# Calculated distance to the site's neighbours and maximum gap near the Fermi level of point defects in crystals that contain barium

For each of 8 point defects in crystals that contain barium, the table gives distance to the site's neighbours and maximum gap near the Fermi level. Values are results of PBEsol calculations carried out with the unnamed plane-wave code.

```
crystal      crystal structure                      defect  mean distance to neighbours (Å)  max. gap near the Fermi level (eV)
Ba3BPO3               P6_3/mmc  Ge-doped, cell of 48 atoms                            3.446                               0.926
BaLiP                    P-62m                    11.1% Se                            3.199                               0.784
BaSrCa2Sb2O               I4mm  As-doped, cell of 35 atoms                            2.729                               0.421
Ba2SnO4                 I4/mmm  Se-doped, cell of 35 atoms                            2.487                               2.225
BaAl2O4                 P6_322   S-doped, cell of 42 atoms                            2.239                               3.817
BaTiO3                    Amm2                    12.5% Zr                            2.083                               2.261
Ba4Ta2O9                P6_3/m  Nb-doped, cell of 30 atoms                            1.881                               3.954
BaInBO3F2                P-62c  Si-doped, cell of 48 atoms                            1.604                               3.083
```

Nb-doped Ba4Ta2O9 has the largest maximum gap near the Fermi level in this set (3.954 eV). The smallest value is that of As-doped BaSrCa2Sb2O (0.421 eV). There is a tendency for the distance to the site's neighbours to be smaller in crystals whose maximum gap near the Fermi level is larger, with some exceptions. A counterexample is Ge-doped Ba3BPO3 against As-doped BaSrCa2Sb2O: its maximum gap near the Fermi level is larger (0.926 eV against 0.421 eV), but its distance to the site's neighbours of 3.446 Å is larger than the 2.729 Å of As-doped BaSrCa2Sb2O.